Listed are 12 crystals that contain selenium with their transverse speed of sound, density and shear modulus, each calculated with PET-OMat-S in UPET 0.3.1.

```
crystal,structure,transverse speed of sound (km/s),density (g/cm³),shear modulus (GPa)
MgAg2SiSe4,I-42m,1.775,4.69,14.8
K3BaSe2Cl,P4/mmm,1.608,2.64,6.8
Ru4Te5Se3,R3,2.953,8.51,74.2
Zn2In2Se3S,P4/mmm,2.158,5.96,27.7
ZnCdSeS,P3m1,2.075,4.82,20.8
Sc2Se3,Immm,2.511,4.38,27.6
Na3BSe3,C2/c,1.863,3.08,10.7
Al2TeSe2,P1,2.098,3.95,17.4
ZnCuAgSnSe4,P1,1.856,5.47,18.8
CdSnSeO2,P4/mmm,2.583,6.21,41.4
Ge4TeSe2S5,Cm,1.442,4.60,9.6
Zn5Se2S3,I-4m2,2.615,4.48,30.6
```

Where the shear modulus is higher, the density is mostly higher too. The tendency does not hold for Zn5Se2S3 and ZnCuAgSnSe4: the shear modulus of Zn5Se2S3 is higher (30.6 GPa against 18.8 GPa), but its density, 4.48 g/cm³, is lower than that of ZnCuAgSnSe4, 5.47 g/cm³.